**Density and volume per atom of crystals of two elements: calculated values**

For 12 crystals of two elements, the density and volume per atom were computed at the PBE+D3(BJ) level with VASP. The values are given in the table. Values of the mean atomic mass were taken from the formula of each crystal rather than from the calculations.

```
crystal,structure,density (g/cm³),mean atomic mass (u),volume per atom (Å³)
WC,WC type,15.7,97.93,10.4
BiP,P4/nmm,8.5,119.98,23.5
PtS2,CdI2 type,8.3,86.40,17.3
InAs,rock salt,6.9,94.87,22.9
Ga2O3,C2/m,5.8,37.49,10.8
LiCd,Fd-3m,5.6,59.67,17.7
TiB2,P6/mmm,4.6,23.16,8.3
SiSe2,Ibam,3.8,62.01,27.0
ScAl3,Cu3Au type,3.1,31.48,16.6
Na2Te,antifluorite,3.1,57.86,30.8
AlP,P6_3mc,2.6,28.98,18.5
Be2B,antifluorite,2.1,9.61,7.6
```

Among these crystals, the density was highest for WC, with 15.7 g/cm³, and lowest for Be2B, with 2.1 g/cm³. Across the table, the mean atomic mass and the density mostly increased together. The tendency did not hold for SiSe2 compared with Ga2O3: with a higher mean atomic mass (62.01 u against 37.49 u), SiSe2 had a lower density, 3.8 g/cm³ against 5.8 g/cm³. Although its atoms were heavier, SiSe2 was the less dense of the two, because they took up more room (27.0 Å³ per atom against 10.8 Å³ for Ga2O3). Since density is the mean atomic mass divided by the volume per atom, this accounted for the difference. A further exception was found for Na2Te and TiB2: Na2Te had the higher mean atomic mass (57.86 u against 23.16 u), yet its density of 3.1 g/cm³ was lower than the 4.6 g/cm³ of TiB2. Density is the mean atomic mass divided by the volume per atom. For Na2Te, the volume per atom of 30.8 Å³, against 8.3 Å³ for TiB2, was large enough to make it the less dense crystal even though its atoms were heavier.